**Minimum direct gaps of crystals of space group R-3m**

Let's look at 7 crystals of space group R-3m. We use VASP with B3LYP to calculate their minimum direct gaps, and the table sums them up. We take the crystal structures as relaxed beforehand with PBEsol, and compute everything here on top of them. The formula alone fixes the mean atomic mass, so that column needs no calculation.

\begin{tabular}{lrr}
\hline
crystal & minimum direct gap (eV) & mean atomic mass (u) \\
\hline
YInN2 & 3.5 & 57.9 \\
CdPb3Te4 & 1.5 & 155.6 \\
K4ZnP2 & 2.2 & 40.5 \\
AlCuO2 & 4.5 & 30.6 \\
SrCaF4 & 9.6 & 33.9 \\
K3Cu3As2 & 2.6 & 57.2 \\
ScInN2 & 4.1 & 46.9 \\
\hline
\end{tabular}

Minimum direct gap and mean atomic mass tend to pull in opposite directions here: a larger minimum direct gap usually comes with a lower mean atomic mass. Compare YInN2 with K4ZnP2. With 3.5 eV against 2.2 eV, YInN2 has the larger minimum direct gap, yet its mean atomic mass of 57.9 u comes out higher than the 40.5 u we find for K4ZnP2. The minimum direct gap runs from 1.5 eV for CdPb3Te4 up to 9.6 eV for SrCaF4.